### Elastic constant C13, elastic constant C11 and longitudinal speed of sound of crystals of space group P3m1

Calculations with PBEsol in GPAW supply the elastic constant C13, elastic constant C11 and longitudinal speed of sound of 10 crystals of space group P3m1, which the following table sets side by side. The mean atomic mass does not come from the calculations. It follows directly from the chemical formula.

| crystal | C13 (GPa) | C11 (GPa) | mean atomic mass (u) | longitudinal speed of sound (km/s) |
|---|---|---|---|---|
| Zn2CdTe2Se | 33 | 78 | 96 | 3.655 |
| MgCdHgSe3 | 35 | 76 | 96 | 3.493 |
| Sn2PbC3 | 49 | 244 | 80 | 5.292 |
| Zn4Te2SeS | 34 | 95 | 78 | 4.167 |
| Zr2HfPb3O9 | 85 | 241 | 75 | 4.943 |
| SiGe4Sn | 32 | 122 | 73 | 4.876 |
| Al2InAs3 | 36 | 118 | 66 | 5.031 |
| AlNiRu | 118 | 352 | 62 | 6.434 |
| AlAgS2 | 59 | 135 | 50 | 5.426 |
| Al2AsP | 41 | 139 | 40 | 6.606 |

No crystal here has an elastic constant C13 above that of AlNiRu, 118 GPa, and none falls below that of SiGe4Sn, 32 GPa. Where the elastic constant C11 is higher, the elastic constant C13 tends to be higher too.

With an elastic constant C11 of 122 GPa, SiGe4Sn outranks MgCdHgSe3 at 76 GPa. Its elastic constant C13, however, comes out lower: 32 GPa for SiGe4Sn against 35 GPa for MgCdHgSe3. With an elastic constant C11 of 244 GPa against 241 GPa, Sn2PbC3 and Zr2HfPb3O9 look alike, yet their elastic constants C13 differ clearly: 49 GPa for Sn2PbC3, 85 GPa for Zr2HfPb3O9. Split the table in two: 3 crystals contain selenium and average an elastic constant C13 of 34 GPa, and the remaining ones average 60 GPa.